The table lists 17 crystals of three elements. For each one it gives the formation energy and volume per atom. All values were calculated with SCAN+rVV10 in VASP 6.6.1.

| crystal | structure | formation energy (eV/atom) | volume per atom (Å³) |
|---|---|---|---|
| RuWO4 | Cmmm | −1.73 | 10.8 |
| ScVO4 | I4_1/amd | −3.25 | 11.7 |
| YVO4 | I4_1/amd | −3.40 | 13.2 |
| Ti3TaSi8 | C222 | −0.52 | 14.0 |
| Ti2TaSi6 | C222 | −0.51 | 14.0 |
| NbAl5Ir2 | I4/mmm | −0.81 | 14.6 |
| YAgO2 | R-3m | −2.58 | 16.3 |
| ScRhSe | half-Heusler | −1.16 | 18.3 |
| Ba4CdO5 | I4/m | −2.51 | 19.2 |
| ScRhTe | half-Heusler | −1.25 | 20.1 |
| Zn3HgSe4 | P-4m2 | −0.60 | 23.9 |
| TiTeS | Cm | −1.05 | 24.1 |
| In3AsP2 | I-4m2 | −0.30 | 26.2 |
| Hg2SeS | P-4m2 | −0.18 | 27.1 |
| Cd4TeS3 | P-43m | −0.67 | 27.2 |
| Hg2TeSe | I-42d | −0.16 | 31.2 |
| Pb2SeS | P-4m2 | −0.32 | 37.1 |

The volume per atom ranges from 10.8 Å³ for RuWO4 up to 37.1 Å³ for Pb2SeS. Crystals with a higher formation energy mostly have a larger volume per atom as well. The rule is not strict, though. Ti3TaSi8 and ScRhTe go against the trend. The formation energy is −0.52 eV/atom for Ti3TaSi8 and −1.25 eV/atom for ScRhTe. But the volume per atom is 14.0 Å³ for Ti3TaSi8 and 20.1 Å³ for ScRhTe, so it is smaller for Ti3TaSi8. Ti2TaSi6 breaks the pattern too when set beside TiTeS. It has the higher formation energy of the two, −0.51 eV/atom against −1.05 eV/atom. Its volume per atom of 14.0 Å³ is still smaller than the 24.1 Å³ found for TiTeS.